Results for crystals that contain silicon: mean nearest-neighbour distance, density and formation energy

Listed are 13 crystals that contain silicon with their mean nearest-neighbour distance, density and formation energy, as calculated by PBEsol in GPAW 26.7.0. The mean atomic mass follows directly from the formula of each crystal and is not a calculated result.

```
crystal     structure  mean atomic mass (u)  mean nearest-neighbour distance (Å)  density (g/cm³)  formation energy (eV/atom)
SiCO4              C2                    17                               1.4098             2.15                      −1.900
Si2Ge4SnPb       Fmm2                    84                               2.5035             5.49                       0.155
TiCoNi2Si4         Pm                    42                               2.3403             5.55                      −0.462
SiGeSn2O8        Cmm2                    39                               1.8778             6.25                      −1.936
ZrVCo4Si4        C2/m                    49                               2.3129             6.41                      −0.629
TaV4Si3        I4/mcm                    59                               2.4501             7.19                      −0.544
HfTiMo2Si4       Pmm2                    66                               2.5815             7.28                      −0.418
HfNb3Si4         Pmmn                    71                               2.5967             7.42                      −0.444
Co2SiGe        Pmn2_1                    55                               2.2903             7.54                      −0.432
Ti2TaPtSi4       Pmmm                    73                               2.5393             8.33                      −0.482
VW3Si6Ge2          Cm                    76                               2.5901             9.31                      −0.361
Ta3Si5         P4/mmm                    85                               2.7184             9.52                       0.004
Hf3Ta2Si     P6_3/mmc                   154                               2.5768            13.13                       0.054
```

A general tendency is seen: as the mean atomic mass becomes higher, the formation energy mostly becomes higher too. The tendency does not hold for Ti2TaPtSi4 compared with Co2SiGe. With mean atomic mass values of 73 u and 55 u, their formation energies are −0.482 eV/atom and −0.432 eV/atom, so the formation energy of Ti2TaPtSi4 is lower. A further exception is found for TaV4Si3 and TiCoNi2Si4: TaV4Si3 has the higher mean atomic mass (59 u against 42 u), yet its formation energy is lower (−0.544 eV/atom against −0.462 eV/atom). The formation energy is highest for Si2Ge4SnPb, with 0.155 eV/atom, and lowest for SiGeSn2O8, with −1.936 eV/atom.